### Calculated values: volume per atom, maximum zone-centre phonon frequency without LO shift and density of crystals that contain chlorine

For 20 crystals that contain chlorine I calculated volume per atom, maximum zone-centre phonon frequency without LO shift and density with PET-MAD-S 1.6. The runs were done in UPET 0.3.1, and the results are in the table. The average atomic mass column is taken from the chemical formula, not computed.

```
crystal	structure	volume per atom (Å³)	mean atomic mass (u)	max. phonon at Γ, no LO shift (cm⁻¹)	density (g/cm³)
ScZn2Te3Cl	P-6m2	24.2	84.85	351.4	5.82
CsRbYTlCl6	F-43m	36.4	72.44	286.7	3.31
Na2TiCl6	Fm-3m	24.5	34.06	344.0	2.31
CsBr2Cl	P4/mmm	48.0	82.04	261.7	2.84
La2SbClF2	P4mm	22.2	78.84	284.9	5.89
Cs2Rb2BrCl3	P4mm	34.2	77.88	142.0	3.78
CsAg2Cl3	Cmcm	31.0	75.83	236.7	4.06
K5ICl4	P4/mmm	33.4	46.42	198.3	2.31
CaSbCl	Fmmm	27.3	65.76	257.6	4.01
Li3WCl6	Fm-3m	22.8	41.74	359.1	3.04
Cs3Ag2Cl5	P4/mmm	28.3	79.17	210.0	4.64
CsKAgSbCl6	P4/nmm	30.1	61.43	281.0	3.39
PdPtCl8	Imm2	22.7	58.51	366.1	4.27
Zr2Pb2P3Cl3	P-6m2	23.2	79.61	324.5	5.69
GaCuPCl	R3m	20.2	49.92	397.7	4.10
In2AuCl3	P-3m1	27.9	88.83	179.5	5.29
Mg4Cl5F3	P-43m	17.0	27.62	362.2	2.70
CsRbInAuCl6	F-43m	28.9	74.29	281.0	4.26
CsKScAgCl6	P4/nmm	28.0	53.75	312.7	3.19
CsRbPb2Cl6	P4/mmm	36.3	84.55	253.1	3.87
```

In most cases, the crystal with the higher maximum zone-centre phonon frequency without LO shift has the smaller volume per atom. CsRbYTlCl6 goes against this: its maximum zone-centre phonon frequency without LO shift is higher than that of In2AuCl3 (286.7 cm⁻¹ against 179.5 cm⁻¹), yet its volume per atom is larger (36.4 Å³ against 27.9 Å³).

Maximum zone-centre phonon frequency without LO shift ranges from 142.0 cm⁻¹ for Cs2Rb2BrCl3 to 397.7 cm⁻¹ for GaCuPCl. CsRbYTlCl6 and La2SbClF2 have nearly the same maximum zone-centre phonon frequency without LO shift (286.7 cm⁻¹ and 284.9 cm⁻¹) but clearly different volume per atom (36.4 Å³ and 22.2 Å³).